This table shows the formation energy, volume per atom and density of states near the Fermi level of 11 crystals of three elements. None of the values is measured: all were calculated in VASP 6.6.1 with rev-vdW-DF2.

| crystal | formation energy (eV/atom) | volume per atom (Å³) | DOS within 0.2 eV of the Fermi level (states/eV per atom) |
|---|---|---|---|
| ZnPbO2 (R-3m) | -1.167 | 16.11 | 0.03 |
| TaMoO4 (Pm) | -2.282 | 11.96 | 0.31 |
| Tl2PbC2 (P-3m1) | 1.485 | 19.35 | 0.70 |
| NiAsSe3 (C2/m) | -0.118 | 20.99 | 0.60 |
| Au4GeC2 (R3m) | 1.160 | 16.00 | 0.45 |
| In2SbI (P-6m2) | -0.127 | 38.95 | 0.39 |
| RuAsI (P-6m2) | 0.171 | 22.54 | 1.16 |
| MnSnN2 (P3m1) | 0.049 | 14.72 | 0.44 |
| InSbTe3 (P2/m) | -0.186 | 31.80 | 0.33 |
| AlBAs2 (P3m1) | 0.209 | 17.51 | 0.31 |
| Ga2Pb2S5 (P-3m1) | -0.563 | 21.85 | 0.07 |

There is a tendency in the table for the density of states near the Fermi level to be higher where the formation energy is higher. The tendency is not without exceptions. Compare AlBAs2 with NiAsSe3: the formation energy of AlBAs2, 0.209 eV/atom, is higher than the -0.118 eV/atom of NiAsSe3, and yet the density of states near the Fermi level of AlBAs2, 0.31 states/eV per atom, is lower than that of NiAsSe3, 0.60 states/eV per atom. Of all the crystals listed, Tl2PbC2 has the highest formation energy, at 1.485 eV/atom. The lowest formation energy belongs to TaMoO4, at -2.282 eV/atom.